For 6 crystals of space group Pmn2_1, band gap, mean nearest-neighbour distance and lattice parameter c were calculated with PBE+D3 using SIESTA. The results are given below.

```
crystal,band gap (eV),mean nearest-neighbour distance (Å),c (Å)
ZnCdTe2,1.08,2.684,7.238
Al2AsP,1.42,2.406,5.608
CaMgF4,6.34,2.130,6.726
LiAgF2,1.17,1.985,5.039
CdSO4,2.94,1.639,4.788
AlHO2,5.96,1.363,4.730
```

In general, where the mean nearest-neighbour distance is larger, the lattice parameter c is larger too. Compare Al2AsP (mean nearest-neighbour distance 2.406 Å, lattice parameter c 5.608 Å) with CaMgF4 (mean nearest-neighbour distance 2.130 Å, lattice parameter c 6.726 Å). Here the crystal with the larger mean nearest-neighbour distance has the smaller lattice parameter c. Of all entries, ZnCdTe2 has the largest mean nearest-neighbour distance, 2.684 Å, and AlHO2 the smallest, 1.363 Å.